### Computed density of states near the Fermi level and mean nearest-neighbour distance for a set of crystals that contain niobium

Calculations with LDA in SIESTA provided the density of states near the Fermi level and mean nearest-neighbour distance of 12 crystals that contain niobium, which are presented in the following table.

| crystal | DOS within 0.2 eV of the Fermi level (states/eV per atom) | mean nearest-neighbour distance (Å) |
|---|---|---|
| SrNbO3 (cubic perovskite) | 0.2 | 2.16 |
| Nb2SiC (R-3m) | 0.7 | 2.30 |
| TiNbC2 (P4/mmm) | 0.3 | 2.17 |
| Ta2Nb2MoC5 (R-3m) | 0.4 | 2.20 |
| TaNb3C4 (Pm-3m) | 0.3 | 2.21 |
| ZrNb3N4 (C2/m) | 0.3 | 2.16 |
| HfTa2NbC4 (R3m) | 0.3 | 2.22 |
| BaNb2PbO6 (P4/mmm) | 0.3 | 2.18 |
| Ti2Ta2NbC5 (R3m) | 0.3 | 2.18 |
| NbReSe2S2 (P3m1) | 0.8 | 2.45 |
| Nb4SiCN2 (C2/m) | 0.4 | 2.18 |
| NbSbSe4 (P-6m2) | 0.8 | 2.71 |

In the majority of cases, the crystals of larger mean nearest-neighbour distance are also those of higher density of states near the Fermi level. HfTa2NbC4 and Nb4SiCN2 go against this tendency. HfTa2NbC4 has the larger mean nearest-neighbour distance of the two (2.22 Å against 2.18 Å). Yet its density of states near the Fermi level is lower: 0.3 states/eV per atom against 0.4 states/eV per atom.